## Distance to the site's neighbours and change in volume per atom across arsenic-doped crystals that contain sulfur

What the table holds is the distance to the site's neighbours and change in volume per atom of 9 arsenic-doped crystals that contain sulfur, and every value comes from a PET-OMat-S+D3(BJ) calculation run in UPET 0.3.1.

| crystal | crystal structure | defect | mean distance to neighbours (Å) | change in volume (%) |
|---|---|---|---|---|
| GaIn3Se2S2 | R3m | As-doped, cell of 32 atoms | 2.5923 | -0.53 |
| WTeS | P-3m1 | As-doped, −2.25% biaxial strain in the (0001) plane, cell of 24 atoms | 2.5825 | -0.52 |
| W3MoSe4S4 | P3m1 | As-doped, cell of 36 atoms | 2.5660 | 0.18 |
| W4Se7S | P3m1 | As-doped, cell of 36 atoms | 2.5645 | -0.10 |
| WMo3Se5S3 | P3m1 | As-doped, cell of 36 atoms | 2.5635 | -0.05 |
| PtSnS4 | P-3m1 | As-doped, cell of 24 atoms | 2.4967 | -1.21 |
| Zn3CdS4 | P3m1 | As-doped, cell of 32 atoms | 2.4921 | 0.74 |
| Al2SeS | P3m1 | As-doped, cell of 48 atoms | 2.4163 | 0.30 |
| Zn3Cd2SeS4 | R3m | As-doped, cell of 30 atoms | 2.3911 | 1.26 |

Of all the crystals here, As-doped Zn3Cd2SeS4 gives the largest change in volume per atom, 1.26 %, and As-doped PtSnS4 the smallest change in volume per atom, -1.21 %. On the whole, distance to the site's neighbours and change in volume per atom pull in opposite directions, in the sense that crystals whose distance to the site's neighbours is larger mostly have a smaller change in volume per atom. Take As-doped W3MoSe4S4 and As-doped PtSnS4, though. The distance to the site's neighbours of As-doped W3MoSe4S4 is larger, 2.5660 Å to 2.4967 Å, but its change in volume per atom, at 0.18 %, is larger than the -1.21 % of As-doped PtSnS4. Now As-doped PtSnS4 and As-doped Zn3CdS4 are almost equal in distance to the site's neighbours, 2.4967 Å and 2.4921 Å, yet their change in volume per atom differs clearly, -1.21 % against 0.74 %.